The following table gathers 10 films that contain arsenic, together with their minimum direct gap, ionisation energy, electron affinity and surface energy as calculated at the r2SCAN level in VASP.

```
crystal,crystal structure,film,minimum direct gap (eV),ionisation energy (eV),electron affinity (eV),surface energy (J/m²)
Al2GaInSbAs3(010),Cm,6.2 Å,0.7,5.3,4.7,0.708
Al2Ga3Sb4As(100),Imm2,8.6 Å,0.8,4.9,4.2,0.602
BeSnAs2(110),I-42d,11.9 Å,1.0,5.1,4.5,0.843
Al2GaSb2As(010),Imm2,12.7 Å,1.0,5.0,4.3,0.673
AlGaSbAs(11-20),P3m1,6.3 Å,1.1,5.3,4.6,0.612
Al3GaIn2As3P3(010),Cm,18.2 Å,1.7,5.5,4.0,0.816
Ga3InSb2As2(11-20),P3m1,4.3 Å,1.7,5.5,3.8,0.358
Ga2In2AsN3(11-20),R3m,3.5 Å,2.0,5.6,3.7,0.700
AlInAs2(11-20),R3m,4.2 Å,2.2,5.7,3.6,0.547
GaAlAs2(010),Cm,4.0 Å,2.3,5.9,3.7,0.602
```

On the whole, the ionisation energy rises along with the minimum direct gap: where the minimum direct gap is larger, the ionisation energy is usually higher too. Not every pair follows the trend. Compare Al2GaSb2As(010) and Al2GaInSbAs3(010): the minimum direct gap is 1.0 eV for Al2GaSb2As(010) and 0.7 eV for Al2GaInSbAs3(010), while the ionisation energy is 5.0 eV and 5.3 eV, so here the ionisation energy is lower for the crystal whose minimum direct gap is larger.